Calculated values: Young's modulus and elastic constant C44 of crystals that contain aluminium

For 15 crystals that contain aluminium I calculated Young's modulus and elastic constant C44 with SevenNet-0. The runs were done in SevenNet, and the results are in the table.

| crystal | Young's modulus (GPa) | C44 (GPa) |
|---|---|---|
| YScAl2O6 (R3) | 236 | 90.50 |
| ScAl2InO6 (P-3m1) | 222 | 111.58 |
| Al3BiO6 (R3) | 214 | 70.86 |
| YTiAl2O6 (P-3m1) | 200 | 117.37 |
| AlGaIn2O6 (P-6m2) | 186 | 86.03 |
| AlIn2N3 (P6_3mc) | 159 | 49.53 |
| TaMnAlRu (F-43m) | 156 | 74.34 |
| Al5CoNi4 (P4/mmm) | 124 | 73.89 |
| Al2CoPtRu2 (P4mm) | 120 | 69.07 |
| AlInGeSnO6 (R3) | 114 | 33.16 |
| AlRu2Mo (P4/mmm) | 108 | 32.31 |
| Al5Ni3CuRh (P4mm) | 89 | 43.87 |
| AlInS3 (R3c) | 80 | 27.36 |
| Al4Co (R-3m) | 62 | 15.13 |
| AlIn6As7 (I-4m2) | 48 | 20.00 |

- Of all entries, YTiAl2O6 has the highest elastic constant C44, at 117.37 GPa. Al4Co has the lowest, at 15.13 GPa.
- As a rule, Young's modulus and elastic constant C44 go up together here: a higher Young's modulus mostly comes with a higher elastic constant C44.
- The tendency breaks for YScAl2O6 and YTiAl2O6. Although the Young's modulus of YScAl2O6 (236 GPa) is higher than that of YTiAl2O6 (200 GPa), the elastic constant C44 of YScAl2O6 (90.50 GPa) is lower than that of YTiAl2O6 (117.37 GPa).
- A further exception is Al3BiO6 against AlGaIn2O6. Al3BiO6 has 214 GPa for Young's modulus and AlGaIn2O6 has 186 GPa, so Al3BiO6 has the higher Young's modulus, while the elastic constant C44 of Al3BiO6 (70.86 GPa) is lower than that of AlGaIn2O6 (86.03 GPa).
- Splitting the table, the 6 crystals that contain oxygen average 84.92 GPa in elastic constant C44, against 45.06 GPa for all others.